**Computed minimum direct gap, ionisation energy and electron affinity, films with (010) faces**

GPAW 26.7.0 was used with PBE0@PBE to calculate the minimum direct gap, ionisation energy and electron affinity of the 7 films with (010) faces tabulated below. The calculations use structures previously relaxed with a different method, PBEsol.

<table>
<tr><th>crystal</th><th>crystal structure</th><th>film</th><th>minimum direct gap (eV)</th><th>ionisation energy (eV)</th><th>electron affinity (eV)</th></tr>
<tr><td>GaInN2(010)</td><td>Cm</td><td>6.7 Å</td><td>2.54</td><td>6.57</td><td>4.07</td></tr>
<tr><td>Ga5InAs6(010)</td><td>Cm</td><td>12.2 Å</td><td>2.18</td><td>5.61</td><td>3.50</td></tr>
<tr><td>Al3GaP4(010)</td><td>Cm</td><td>3.9 Å</td><td>3.76</td><td>6.80</td><td>3.16</td></tr>
<tr><td>MgZn2CdTe4(010)</td><td>Cm</td><td>6.6 Å</td><td>3.31</td><td>6.17</td><td>3.05</td></tr>
<tr><td>Zn2Cd2TeSe3(010)</td><td>Cm</td><td>4.2 Å</td><td>3.97</td><td>6.79</td><td>2.83</td></tr>
<tr><td>Zn4SeS3(010)</td><td>Cm</td><td>7.7 Å</td><td>4.44</td><td>7.24</td><td>2.80</td></tr>
<tr><td>AlHO2(010)</td><td>Pnma</td><td>7.1 Å</td><td>6.45</td><td>8.31</td><td>1.87</td></tr>
</table>

- The largest minimum direct gap in the table belongs to AlHO2(010) (6.45 eV), and the smallest to Ga5InAs6(010) (2.18 eV).
- Crystals with a larger minimum direct gap generally have a smaller electron affinity, although the pattern is not without exceptions.
- One counter-example is GaInN2(010), whose minimum direct gap of 2.54 eV is larger than the 2.18 eV of Ga5InAs6(010). Even so, its electron affinity is larger, at 4.07 eV compared with 3.50 eV.
- Taking only the 3 crystals that contain gallium, the mean minimum direct gap comes to 2.83 eV. The other crystals give a mean of 4.54 eV.